Surface energy and mean nearest-neighbour distance of films that contain tin: calculated values

The table lists the surface energy and mean nearest-neighbour distance of 11 films that contain tin, as calculated with PET-MAD-S 1.6+D3(BJ) in UPET.

\begin{tabular}{lrrrr}
\hline
crystal & crystal structure & film & surface energy (J/m²) & mean nearest-neighbour distance (Å) \\
\hline
GeSnO4(100) & Cmmm & 12.9 Å & 1.49 & 1.899 \\
Zr2AuIrSn2(11-20) & R3m & 4.5 Å & 1.84 & 2.640 \\
MoSn2(0001) & P6\_222 & 12.3 Å & 1.36 & 2.793 \\
CdSnAs2(110) & I-42d & 8.7 Å & 0.69 & 2.593 \\
Cs2SnBr6(111) & Fm-3m & 6.2 Å & 0.15 & 2.871 \\
NaSnN(11-20) & P6\_3mc & 6.6 Å & 0.98 & 2.137 \\
ZnSnAsP(010) & Cc & 4.1 Å & 0.76 & 2.390 \\
Cs2SnI6(111) & Fm-3m & 6.7 Å & 0.14 & 3.113 \\
CsRbSnF6(11-20) & P3m1 & 12.4 Å & 0.43 & 2.175 \\
Mg2SiSnN4(100) & I-4 & 4.7 Å & 1.93 & 1.892 \\
SnO2(001) & rutile & 6.4 Å & 2.16 & 1.979 \\
\hline
\end{tabular}

A tendency is seen for the mean nearest-neighbour distance to fall as the surface energy rises: a higher surface energy mostly goes with a smaller mean nearest-neighbour distance. Against the trend, a higher surface energy is found for MoSn2(0001) than for CsRbSnF6(11-20) (1.36 J/m² and 0.43 J/m²), whereas the mean nearest-neighbour distance of MoSn2(0001) is larger: 2.793 Å, compared with 2.175 Å. Of all entries, Cs2SnI6(111) has the largest mean nearest-neighbour distance, at 3.113 Å, while Mg2SiSnN4(100) has the smallest, at 1.892 Å.